Computed Poisson's ratio, transverse speed of sound and shear modulus for crystals of two elements

The table below lists the Poisson's ratio, transverse speed of sound and shear modulus of 11 crystals of two elements. I calculated all values with PET-OMat-S in UPET.

| crystal | structure | Poisson's ratio | transverse speed of sound (km/s) | shear modulus (GPa) |
|---|---|---|---|---|
| Si3C | Imm2 | 0.2427 | 5.39 | 77.55 |
| Si4C | C2/m | 0.2315 | 5.29 | 72.30 |
| RuP2 | Pnnm | 0.2121 | 4.69 | 134.99 |
| FeSi2 | fluorite | 0.3239 | 3.23 | 49.26 |
| Ni2Pd | C2/c | 0.3442 | 2.56 | 65.59 |
| TaW5 | Cmmm | 0.3106 | 2.54 | 119.47 |
| CoCu3 | I4/mmm | 0.3366 | 2.49 | 55.19 |
| Ta3Fe | Fm-3m | 0.3578 | 2.01 | 61.85 |
| Li4Pt | Im-3m | 0.3057 | 1.97 | 14.66 |
| NiAg3 | P4/mmm | 0.3815 | 1.65 | 27.06 |
| ZrAg | R-3m | 0.4013 | 1.47 | 17.72 |

Crystals with a higher transverse speed of sound mostly have a higher shear modulus as well. The tendency does not hold for Si3C and RuP2: although the transverse speed of sound of Si3C (5.39 km/s) is higher than that of RuP2 (4.69 km/s), the shear modulus of Si3C (77.55 GPa) is lower than that of RuP2 (134.99 GPa). Comparing Si4C with TaW5 gives another exception: although Si4C has the higher transverse speed of sound, 5.29 km/s against 2.54 km/s, its shear modulus (72.30 GPa) is lower than that of TaW5 (119.47 GPa).